Calculated maximum zone-centre phonon frequency without LO shift, density, mean nearest-neighbour distance and minimum optical phonon frequency of 8 crystals that contain oxygen are given below. Method: MACE-MPA-0. Program: MACE 0.3.16.

```
crystal    structure  max. phonon at Γ, no LO shift (cm⁻¹)  density (g/cm³)  mean nearest-neighbour distance (Å)  min. optical phonon at Γ (cm⁻¹)
RbScSiO4        P6_3                                  1010              2.9                                1.892                            55.60
MgTiO3          P4mm                                   847              3.0                                1.893                           114.03
Ca2ScRuO6      Fm-3m                                   836              4.2                                2.129                          -215.71
LuNbO4        I4_1/a                                   774              7.5                                1.969                           101.72
TaInPb2O6       I4/m                                   750              9.5                                2.153                           -79.38
ZrAl2PbO6        R32                                   739              6.8                                1.998                          -245.60
TiTaPb2O6     P4/mmm                                   541              9.2                                2.153                           -36.29
Th2BiIO2        P4mm                                   326             10.2                                2.710                            74.76
```

Density ranges from 2.9 g/cm³ for RbScSiO4 to 10.2 g/cm³ for Th2BiIO2. In most cases, the higher the density, the larger the mean nearest-neighbour distance. One exception: LuNbO4, with density 7.5 g/cm³, has a mean nearest-neighbour distance of 1.969 Å, while Ca2ScRuO6, with density 4.2 g/cm³, has 2.129 Å. So LuNbO4 has the higher density but its mean nearest-neighbour distance is smaller. Negative entries in the table denote imaginary phonon frequencies. An imaginary frequency means the structure is not stable in this form.